**Calculated values of volume per atom and elastic constant C33 for crystals of two elements**

For 9 crystals of two elements, the volume per atom and elastic constant C33 were calculated with r2SCAN, using VASP. The results are collected in the following table.

```
crystal,structure,volume per atom (Å³),C33 (GPa)
CaGe2,R-3m,23.447,91
TiS,I4_1md,14.842,256
GeO2,P3_121,13.720,114
VN,wurtzite,10.597,528
InAg3,P-6m2,18.846,136
CrB3,R-3m,7.900,336
SiO2,P3_221,12.658,107
MgS,R3m,22.578,95
GeS2,I-42d,24.255,46
```

In most cases, a crystal with a larger volume per atom than another had a lower elastic constant C33. One exception was TiS: its volume per atom was larger than that of SiO2 (14.842 Å³ against 12.658 Å³), yet its elastic constant C33, 256 GPa, was higher than the 107 GPa of SiO2. For the 3 crystals that contain germanium, the mean elastic constant C33 was 84 GPa. For the rest of the table it was 243 GPa.